**Volume per atom and transverse speed of sound for crystals of space group Cmc2_1**

The table holds calculated volume per atom and transverse speed of sound. It covers 14 crystals of space group Cmc2_1. The method is PBEsol, and the program is the unnamed code.

\begin{tabular}{lrr}
\hline
crystal & volume per atom (Å³) & transverse speed of sound (km/s) \\
\hline
Ge2As2O & 20.972 & 2.0 \\
YTaO4 & 13.033 & 3.2 \\
MgZrTiO5 & 12.328 & 4.0 \\
Hf2N2O & 19.865 & 1.8 \\
ZrHf2AlN & 16.608 & 3.2 \\
Ag2GeTe3 & 30.301 & 1.5 \\
Ba2MgAs2 & 31.550 & 2.2 \\
Ge2N2O & 13.860 & 3.6 \\
Ti2N2O & 16.236 & 3.1 \\
Al3As2P & 21.999 & 3.5 \\
Ag2SnTe3 & 32.428 & 1.4 \\
Si2Ge3Sn & 23.313 & 3.2 \\
Ag2SnSeS2 & 24.652 & 1.6 \\
Ag2SiTe3 & 29.378 & 1.6 \\
\hline
\end{tabular}

- A higher transverse speed of sound tends to go with a smaller volume per atom.
- Al3As2P and Ti2N2O run against this tendency. The transverse speed of sound of Al3As2P is higher, at 3.5 km/s against 3.1 km/s. Yet its volume per atom is larger, at 21.999 Å³ against 16.236 Å³.
- The mean transverse speed of sound is 1.5 km/s for the 4 crystals that contain silver. For the remaining crystals it is 3.0 km/s.
- In Ag2SiTe3 1.6 km/s, Ag2GeTe3 1.5 km/s, Ag2SnTe3 1.4 km/s, one element goes down its group of the periodic table. The transverse speed of sound decreases steadily along the series.

Whether all of these crystals can be made is not shown by these calculations. Some have never been made.